Computed formation energies for crystals of space group Pmma

The table that follows gathers 15 crystals of space group Pmma together with their formation energies. The values are not measured but calculated, with PBEsol as implemented in GPAW 26.7.0. Unlike the other columns, the mean atomic mass requires no calculation of the kind described here, since it is fixed by the formula.

| crystal | formation energy (eV/atom) | mean atomic mass (u) |
|---|---|---|
| Al2CoNi | -0.6261 | 42.90 |
| Ti6AlInC2 | -0.6342 | 45.30 |
| NbMoN2 | -0.9309 | 54.22 |
| LiZnFe2As2 | -0.2974 | 55.64 |
| MgCd | -0.1243 | 68.36 |
| CaPbO2 | -1.9584 | 69.82 |
| ZrTiGe2 | -0.5954 | 71.09 |
| Cu3AuSn4 | -0.0895 | 107.81 |
| PtSi | -0.2885 | 111.58 |
| AsTe2I | -0.0721 | 114.26 |
| CuAuSn2 | -0.1239 | 124.48 |
| SbTe2I | -0.1534 | 125.97 |
| WGe | 0.3277 | 128.24 |
| InAu3S2 | 0.0340 | 128.31 |
| PtRe | -0.0672 | 190.65 |

Of the crystals in the table, WGe has the highest formation energy, 0.3277 eV/atom, and CaPbO2 the lowest, -1.9584 eV/atom. There is a tendency, though not a strict one, for the formation energy to increase with the mean atomic mass.

A counterexample: CaPbO2 (mean atomic mass 69.82 u, formation energy -1.9584 eV/atom) and Al2CoNi (mean atomic mass 42.90 u, formation energy -0.6261 eV/atom). The mean atomic mass of CaPbO2 is higher, yet its formation energy is lower. SbTe2I and Cu3AuSn4 also run against the tendency: the mean atomic mass is 125.97 u for SbTe2I and 107.81 u for Cu3AuSn4, yet the formation energy is -0.1534 eV/atom for SbTe2I and -0.0895 eV/atom for Cu3AuSn4, so the formation energy of SbTe2I is lower. CaPbO2 and ZrTiGe2 have nearly the same mean atomic mass, 69.82 u and 71.09 u, but clearly different formation energies: -1.9584 eV/atom and -0.5954 eV/atom.